Below, the density of states near the Fermi level and distance to the site's neighbours of 10 point defects in crystals that contain cobalt are shown. These values were obtained from r2SCAN calculations in VASP 6.6.1.

| crystal | crystal structure | defect | DOS within 0.4 eV of the Fermi level (states/eV per atom) | mean distance to neighbours (Å) |
|---|---|---|---|---|
| Co7Rh3 | P3m1 | 14.3% Fe | 0.961 | 2.54 |
| MnGaCo2 | Heusler | Pb-doped, cell of 32 atoms | 0.798 | 2.58 |
| ZrHfCo4Si4 | P4/mmm | 12.5% Ge | 0.505 | 2.29 |
| CoCu2Ag | P3m1 | 25% Fe | 0.473 | 2.66 |
| Co9S8 | Fm-3m | Ni-doped, cell of 34 atoms | 0.449 | 2.37 |
| Co3NiSi4 | R3 | 6.25% Al | 0.313 | 2.55 |
| AlCo2Si2 | P-3m1 | Pt-doped, cell of 30 atoms | 0.273 | 2.56 |
| Co2PdSi6 | P-3m1 | Mo-doped, cell of 36 atoms | 0.259 | 2.53 |
| Co3Ni2Si10 | R-3m | 25% Au | 0.237 | 2.60 |
| TaAlCo2 | Heusler | W-doped, cell of 32 atoms | 0.188 | 2.53 |

For these crystals, the distance to the site's neighbours cannot be told from the density of states near the Fermi level. No clear relation is found.